## Volume per atom and net spin moment per atom of crystals that contain palladium from calculation

The following table reports calculated volume per atom and net spin moment per atom for 10 crystals that contain palladium, obtained with PBE in VASP. The mean atomic mass is determined by the composition and is therefore not an outcome of the calculations.

```
crystal            volume per atom (Å³)  net moment per atom (μB)  mean atomic mass (u)
Cr2PdC2 (Immm)                     10.3                     0.000                  46.9
FeCoPdB (I-4)                      10.8                     0.879                  58.0
Sr4NiPd4P5 (Cmcm)                  20.1                     0.000                  70.7
Ni2PdRh11B6 (Cm)                   11.5                     0.000                  71.0
TaV3Pd2C (Fd-3m)                   13.9                     0.000                  79.8
V2PdRh2 (Cmcm)                     14.1                     0.337                  82.8
EuPd2Ge2 (P4/nmm)                  19.6                     1.378                 102.0
MnFePd9Pt (P3m1)                   15.1                     0.847                 105.3
V3Pd5Pb2 (R-3m)                    17.1                     0.017                 109.9
NiPd2Bi (Pmma)                     16.7                     0.000                 120.1
```

For the 3 crystals that contain nickel, we obtain a mean net spin moment per atom of 0.000 μB, while the rest average 0.494 μB. The net spin moment per atom and the mean atomic mass vary largely independently of one another in the present data. Volumes obtained with PBE are usually slightly larger than measured ones, which makes the densities slightly too low.